# Films with (010) faces compared by density of states near the Fermi level and surface energy

This table holds density of states near the Fermi level and surface energy for 14 films with (010) faces. The values come from PBE calculations in SIESTA 5.4.2.

```
crystal         crystal structure    film  DOS within 0.2 eV of the Fermi level (states/eV per atom)  surface energy (J/m²)
Al3Ga(010)                   C2/m   8.8 Å                                                      0.428                   0.88
Si5GeC2(010)                   Cm  14.2 Å                                                      0.203                   0.88
PtIrO4(010)                  Cmmm   6.5 Å                                                      0.662                   1.33
HfTi2N3(010)                 Immm   6.5 Å                                                      0.376                   1.42
TiPtSi2(010)               Pmc2_1  14.0 Å                                                      0.612                   1.43
NiPdSi2(010)               P2_1/m   5.1 Å                                                      0.354                   1.55
Si2C(010)                    C2/m   4.8 Å                                                      0.374                   1.57
TiNbSi4(010)                 Amm2   7.1 Å                                                      0.477                   1.86
HfTi2(010)                   C2/m   9.2 Å                                                      1.169                   1.99
Ti3MoN2(010)                 Imm2   6.3 Å                                                      1.026                   1.99
TaAl(010)                    Cmmm  14.8 Å                                                      0.514                   2.10
Fe3CoNiPt(010)               Amm2   5.6 Å                                                      1.105                   2.56
W3Mo(010)                    Cmmm   4.5 Å                                                      0.880                   3.17
Ta2WCN2(010)                 Amm2   4.6 Å                                                      0.968                   3.36
```

Crystals with a higher surface energy mostly have a higher density of states near the Fermi level. Si2C(010) runs against this: its surface energy is higher than that of PtIrO4(010) (1.57 J/m² against 1.33 J/m²), but its density of states near the Fermi level is lower (0.374 states/eV per atom against 0.662 states/eV per atom).